Maximum gap near the Fermi level and change in volume per atom of point defects in crystals that contain phosphorus from calculation

Listed below are 11 point defects in crystals that contain phosphorus with their maximum gap near the Fermi level and change in volume per atom, all calculated with HSE06 in the unnamed plane-wave code.

```
crystal,crystal structure,defect,max. gap near the Fermi level (eV),change in volume (%)
BaMg2P2O8,R-3,12.5% As,6.972,1.03
Na3InP2O8,C2/m,"Se-doped, cell of 42 atoms",4.505,4.81
AlP,zinc blende,3.7% Br,2.170,0.56
CdSiP2,I-42d,10% Ga,1.860,-1.02
InP,wurtzite,5.56% Sb,1.270,1.74
GaP,zinc blende,12.5% Bi,1.134,6.10
In3AgP2Se2,P-4m2,"Tl-doped, cell of 32 atoms",0.837,0.36
AlSiP3,Pnma,"As-doped, cell of 40 atoms",0.823,0.47
ZnSnP2,I-42d,12.5% Br,0.650,4.69
YP5,P2_1/m,"Sr-doped, cell of 36 atoms",0.443,1.49
In7As4P3,R3,"O-doped, cell of 28 atoms",0.317,-2.55
```

Comparing change in volume per atom with maximum gap near the Fermi level across the entries reveals no clear pattern. BaMg2P2O8 with 12.5% As has the largest maximum gap near the Fermi level in the table, at 6.972 eV, and O-doped In7As4P3 the smallest, at 0.317 eV.